## Table of maximum atomic spin moment and density of states near the Fermi level for films with (110) faces that contain nickel

The table lists maximum atomic spin moment and density of states near the Fermi level for 16 films with (110) faces that contain nickel, calculated with PBE in VASP 6.6.1.

\begin{tabular}{lrrrr}
\hline
crystal & crystal structure & film & max. spin moment of an atom (μB) & DOS within 0.2 eV of the Fermi level (states/eV per atom) \\
\hline
Ni(110) & – & 9 Å, Ni at the surface & 0.753 & 1.901 \\
NiPd(110) & P4/mmm & 7.7 Å & 0.909 & 1.729 \\
Ni2CuIr(110) & Pmmm & 8.5 Å & 0.431 & 1.500 \\
MnCo2Ni(110) & Pmm2 & 6.1 Å & 3.615 & 1.253 \\
FeNi2(110) & I4/mmm & 3.6 Å & 2.982 & 1.171 \\
Fe2CoNi(110) & P4/mmm & 5.4 Å & 2.886 & 1.127 \\
Fe3Ni2(110) & I4/mmm & 3.5 Å & 2.914 & 1.080 \\
MnFeNi(110) & I4mm & 5.2 Å & 3.811 & 0.974 \\
Fe2NiPt(110) & Pmmm & 6.4 Å & 2.929 & 0.915 \\
Fe3Ni5Cu2(110) & – & 9 Å, Cu at the surface & 2.777 & 0.862 \\
Hf2CoNiSi2(110) & – & 8 Å, Ni at the surface & 0.000 & 0.795 \\
Al2Fe3Ni5(110) & – & 9 Å, Al at the surface & 2.606 & 0.790 \\
Al6Co5Ni5Cu4(110) & – & 10 Å, Cu at the surface & 1.202 & 0.725 \\
Fe3Co2Ni(110) & P4/mmm & 4.1 Å & 2.928 & 0.698 \\
Al5CoNi4(110) & P4/m & 4.6 Å & 0.187 & 0.647 \\
MnAl2Ni(110) & P4/mmm & 7.9 Å & 3.027 & 0.535 \\
\hline
\end{tabular}

The values of density of states near the Fermi level and maximum atomic spin moment in the table are not related in a clear way.